### Minimum optical phonon frequency and elastic constant C33, crystals of space group P3m1

For 16 crystals of space group P3m1, minimum optical phonon frequency and elastic constant C33 as calculated with PBE using VASP. The mean atomic mass is not calculated but taken from the formula.

| crystal | mean atomic mass (u) | min. optical phonon at Γ (cm⁻¹) | C33 (GPa) |
|---|---|---|---|
| GaInSbAs | 95.3 | 39 | 100.38 |
| In4SbP3 | 84.2 | 29 | 104.06 |
| Al2Ga4As3P3 | 54.2 | 41 | 156.10 |
| BeCd2TeSe2 | 86.6 | 31 | 95.63 |
| Ga2BAs3 | 62.5 | 55 | 175.43 |
| Be3HgS4 | 44.5 | 43 | 197.57 |
| Pb2SbI | 165.8 | 42 | 23.26 |
| GaBP2 | 35.6 | 120 | 291.48 |
| YScGaN3 | 40.9 | 83 | 359.78 |
| Cd2AsI | 106.7 | 31 | 12.91 |
| AlMoN2 | 37.7 | 166 | 478.27 |
| TaSi3C4 | 39.2 | 87 | 476.61 |
| AlGa2As3 | 65.2 | 56 | 132.07 |
| YGaP2 | 55.1 | 45 | 107.96 |
| Al3SbAs2 | 58.8 | 53 | 121.91 |
| Si3Ge | 39.2 | 89 | 192.66 |

Elastic constant C33 ranges from 12.91 GPa for Cd2AsI to 478.27 GPa for AlMoN2. On the whole, the higher the elastic constant C33, the lower the mean atomic mass. For Ga2BAs3 the elastic constant C33 is higher than for YGaP2 (175.43 GPa, 107.96 GPa), but the mean atomic mass is higher (62.5 u, 55.1 u). The 4 crystals that contain antimony have a mean elastic constant C33 of 87.40 GPa, the others 223.04 GPa.